**Computed formation energy and volume per atom across crystals of three elements**

This table covers 15 crystals of three elements. Their formation energy and volume per atom come from PBEsol calculations run in VASP 6.6.1.

| crystal | formation energy (eV/atom) | volume per atom (Å³) |
|---|---|---|
| PbS2O5 (P2_1/c) | -1.276 | 14.677 |
| AlInS3 (C2/m) | -0.788 | 20.518 |
| Cu2Ag7Sn3 (P3m1) | 0.136 | 17.987 |
| Ga2InSb3 (I-4m2) | -0.089 | 30.538 |
| ZrNbSi2 (Pmmm) | -0.498 | 16.449 |
| Au7Pd2Sn3 (P3m1) | -0.154 | 17.900 |
| GaIn3P4 (I422) | 0.250 | 19.350 |
| Al4CoNi3 (Pm) | -0.543 | 11.909 |
| AgPd3Sn (R3m) | 0.020 | 16.675 |
| Li3SbS4 (I-42m) | -0.845 | 21.373 |
| PdPtTe4 (Pca2_1) | -0.317 | 23.712 |
| Sn3TeSe5 (P31m) | -0.298 | 26.817 |
| Mn3AgN (P-4m2) | -0.167 | 11.590 |
| HfTiB2 (Pmc2_1) | -0.818 | 11.584 |
| Cd3Pt3Pb2 (Pmm2) | -0.050 | 20.259 |

In this table, the formation energy and the volume per atom show no clear relation. For the rest of the table the mean volume per atom is 17.578 Å³, compared with 23.469 Å³ for the 3 crystals that contain indium. The largest volume per atom in the table belongs to Ga2InSb3, at 30.538 Å³, and the smallest to HfTiB2, at 11.584 Å³.